Here we look at 11 cadmium-doped crystals. Their substitution energy, distance to the site's neighbours and maximum gap near the Fermi level, as listed below, are results of calculations with r2SCAN+rVV10, performed in the unnamed plane-wave code.

```
crystal     crystal structure                      defect  substitution energy (eV)  mean distance to neighbours (Å)  max. gap near the Fermi level (eV)
MgSe              zinc blende  Cd-doped, cell of 54 atoms                     1.466                             2.64                               3.163
Mg3Zn2O5               I4/mmm  Cd-doped, cell of 50 atoms                     4.133                             2.24                               2.725
YGaO3                    Pnma  Cd-doped, cell of 40 atoms                     4.650                             2.16                               4.008
In2Si2O7                Fd-3m  Cd-doped, cell of 44 atoms                     2.695                             2.11                               2.690
CaSc2O4                  Cmcm  Cd-doped, cell of 42 atoms                     4.337                             2.39                               3.365
Pt2Bi2O7                Fd-3m  Cd-doped, cell of 44 atoms                    -0.401                             2.43                               1.014
Cu2AgPS4                I-42m  Cd-doped, cell of 32 atoms                     1.173                             2.52                               1.377
ZnO               zinc blende  Cd-doped, cell of 32 atoms                     1.115                             2.16                               0.964
Mg2AlAgTe4              I-42m  Cd-doped, cell of 40 atoms                     1.317                             2.80                               2.219
Ba2In2O5                 Ima2  Cd-doped, cell of 36 atoms                     2.729                             2.27                               1.343
CuInS2                  P-4m2  Cd-doped, cell of 32 atoms                     0.382                             2.51                               0.470
```

The table suggests a connection between maximum gap near the Fermi level and substitution energy. Crystals with a larger maximum gap near the Fermi level usually show a higher substitution energy as well. Not every crystal fits this picture. For Cd-doped MgSe the maximum gap near the Fermi level is 3.163 eV, which is larger than the 1.343 eV of Cd-doped Ba2In2O5, but for Cd-doped Ba2In2O5 the substitution energy is 2.729 eV, and that of Cd-doped MgSe, 1.466 eV, is lower. The maximum gap near the Fermi level ranges from 0.470 eV for Cd-doped CuInS2 to 4.008 eV for Cd-doped YGaO3. The defects considered here are neutral, and their energies refer to atoms exchanged with the pure elements.